The table covers 12 crystals that contain silicon. For each one it lists the volume per atom and formation energy, as calculated in GPAW 26.7.0 with LDA. A known tendency of LDA is slightly too small volumes, and with them slightly too high densities.

```
crystal     structure  volume per atom (Å³)  formation energy (eV/atom)
Ti3SiO8           R-3                  8.76                     -3.0967
SiGe3O8          Immm                  8.86                     -2.2797
SiC            P6_3mc                 10.18                     -0.2583
CoNi3Si3Ge         Pm                 11.76                     -0.5679
HfFeSi           Pnma                 13.83                     -0.8919
HfTaSiC           R3m                 14.16                     -0.6078
ZrTiSi4          C2/m                 14.87                     -0.6925
GaSiGe2            P1                 17.13                      0.1693
SiGeS4            I-4                 21.42                     -0.5782
SiSb2            Pa-3                 23.71                      0.1869
Si5Ge2Sn5        P3m1                 25.36                      0.1615
Si5Ge2Pb5        P3m1                 25.97                      0.2362
```

As a rule, the crystals with a larger volume per atom also have a higher formation energy, though the rule is not strict. ZrTiSi4 and SiC run against this: ZrTiSi4 has the larger volume per atom (14.87 Å³ against 10.18 Å³), yet its formation energy is lower (-0.6925 eV/atom against -0.2583 eV/atom). The largest volume per atom in the table belongs to Si5Ge2Pb5, at 25.97 Å³, and the smallest to Ti3SiO8, at 8.76 Å³.